**Table of minimum direct gaps for crystals that contain barium**

The following table gives calculated values for 16 crystals that contain barium: the minimum direct gaps, obtained with r2SCAN in GPAW. The structures used here come from an earlier relaxation with PBE. Note on the mass column: these values follow from the formulas and are not calculated results.

```
crystal,mean atomic mass (u),minimum direct gap (eV)
BaMg2Bi2 (P-3m1),120.78,1.1
BaAg2SnSe4 (I222),98.46,0.7
BaZnAsF (P4/nmm),74.16,0.6
BaLi2SnSe4 (I-42m),73.23,2.0
BaSrHf2O6 (I-42m),67.79,4.4
Ba2LuNbO6 (Fm-3m),63.85,3.4
BaSrHfSnO6 (I-4),61.81,4.5
Ba2ZrO4 (I4/mmm),61.41,3.7
BaSnO3 (cubic perovskite),60.81,1.6
Ba2ZrSnO6 (P4/mmm),58.06,3.0
Ba2YNbO6 (Fm-3m),55.25,3.5
BaTi2PbO6 (P4/mmm),53.63,2.3
BaTi2PbO6 (I4mm),53.63,2.6
Ba3Ti2SnO9 (Amm2),51.36,2.8
Ba2ScNbO6 (Fm-3m),50.85,3.1
BaSrH4 (P4/mmm),38.16,1.4
```

Comparing the mean atomic mass with the minimum direct gap, no clear pattern appears in these data. No crystal in the table has a minimum direct gap above that of BaSrHfSnO6, which is 4.5 eV, and none has one below that of BaZnAsF, which is 0.6 eV.